**Table of lattice parameter a, density and lattice parameter b for crystals of space group Pmm2 that contain ruthenium**

Using UPET 0.3.1 with PET-MAD-S 1.6, we calculated the lattice parameter a, density and lattice parameter b for 7 crystals of space group Pmm2 that contain ruthenium. The table shows what came out.

| crystal | a (Å) | density (g/cm³) | b (Å) |
|---|---|---|---|
| IrRu3 | 2.7103 | 15.00 | 4.306 |
| TaRuP2 | 3.2231 | 9.79 | 3.296 |
| TaNbCo5Ru | 3.6363 | 11.37 | 3.674 |
| CuRuWMo | 2.7662 | 13.03 | 4.357 |
| Al4NiCuRhRu | 2.9941 | 7.03 | 4.136 |
| Zn2PdRu | 2.6954 | 10.11 | 4.151 |
| Ir2RuW | 2.7658 | 19.26 | 4.365 |

Of the crystals in the table, Ir2RuW has the largest lattice parameter b, at 4.365 Å, and TaRuP2 has the smallest lattice parameter b, at 3.296 Å. Crystals with a higher density mostly have a larger lattice parameter b as well. The tendency does not hold everywhere. Compare IrRu3 and CuRuWMo: the density is 15.00 g/cm³ for IrRu3 and 13.03 g/cm³ for CuRuWMo, while the lattice parameter b is 4.306 Å for IrRu3 and 4.357 Å for CuRuWMo, so the lattice parameter b of IrRu3 is smaller.